Listed below are 16 point defects in crystals that contain nitrogen with their maximum gap near the Fermi level and change in volume per atom. All values were calculated with r2SCAN in VASP.

| crystal | crystal structure | defect | max. gap near the Fermi level (eV) | change in volume (%) |
|---|---|---|---|---|
| Sc2AlN3 | I4/mmm | 6.67% Se | 0.93 | 8.7 |
| Sc5AlN6 | P2/m | Se-doped, cell of 24 atoms | 0.51 | 6.5 |
| ScInN2 | P2/m | 8.33% Se | 1.59 | 6.3 |
| GaBPN | Pmn2_1 | Hg-doped, cell of 32 atoms | 0.72 | 5.3 |
| GaB2N3 | Imm2 | S-doped, cell of 30 atoms | 2.36 | 5.1 |
| LiH2N | I-4 | 25% C | 2.11 | 4.9 |
| Si2N2O | Cmc2_1 | Sb-doped, cell of 30 atoms | 2.25 | 3.2 |
| Sc3InN4 | I4/mmm | 25% C | 0.39 | 2.7 |
| Sc3AlN4 | R-3m | 16.7% Cd | 0.85 | 2.5 |
| AlGa2In3N6 | P3m1 | Sn-doped, cell of 36 atoms | 0.30 | 1.8 |
| AlBN2 | P3m1 | Be-doped, cell of 36 atoms | 4.93 | 1.4 |
| Sc4InN5 | R-3m | C-doped, cell of 30 atoms | 0.71 | 0.8 |
| YSc2InN4 | P2/m | 25% O | 1.44 | -0.7 |
| GaAlN2 | Cm | 25% Si | 3.46 | -0.7 |
| Y2Sc5InN8 | Cmmm | 25% Zr | 0.89 | -1.6 |
| Si5SnN8 | Pm | B-doped, cell of 28 atoms | 2.71 | -2.5 |

Within this table, the maximum gap near the Fermi level gives no clear indication of the change in volume per atom. The maximum gap near the Fermi level is largest for Be-doped AlBN2 (4.93 eV) and smallest for Sn-doped AlGa2In3N6 (0.30 eV).